This table lists 17 crystals of three elements. For each one it gives the density, bulk modulus and Young's modulus. All values were calculated with MACE-MPA-0 in MACE.

```
crystal           density (g/cm³)  bulk modulus (GPa)  Young's modulus (GPa)
Mn2Ni3Pt3 (P4mm)           13.380               208.9                    248
CoNi2Pt (C2/m)             12.512               217.0                    258
ZrHf5O2 (C2)               12.178               171.1                    166
Al2Au3Pd3 (R-3m)           11.911               104.5                     36
Co2NiPd (R-3m)              9.568               185.4                    203
CrNi6Mo (Pmm2)              8.954               214.3                    247
ZrV3N4 (Pm-3m)              6.401               236.9                    240
SrPbSe2 (R-3m)              6.071                40.6                     61
HfV3O8 (Immm)               5.799               217.4                    238
Al3InNi2 (Fmm2)             5.745                96.5                    121
Sn4Se7S (R3m)               5.343                34.1                     49
GdAgS2 (R3m)                5.135                37.2                     24
Si4SnC5 (Imm2)              4.177               194.9                    328
TiNbAl6 (C2/m)              4.051               141.5                    241
Mg4CoO5 (Immm)              3.999               148.2                    220
MgNiF4 (Cmmm)               3.861               102.4                    127
Al3P2N (C222)               2.609               106.1                    114
```

The Young's modulus runs from 24 GPa for GdAgS2 up to 328 GPa for Si4SnC5. Put the bulk modulus next to the Young's modulus. Mostly, when one goes up, so does the other. But look at ZrV3N4 and Si4SnC5. ZrV3N4 has the higher bulk modulus, 236.9 GPa against 194.9 GPa. Yet its Young's modulus is lower: 240 GPa against 328 GPa. Same thing with Co2NiPd and TiNbAl6. Look at bulk modulus first. Co2NiPd is at 185.4 GPa and TiNbAl6 is at 141.5 GPa, so Co2NiPd has the higher bulk modulus. Now Young's modulus. Co2NiPd is at 203 GPa and TiNbAl6 is at 241 GPa. So the Young's modulus of Co2NiPd is lower.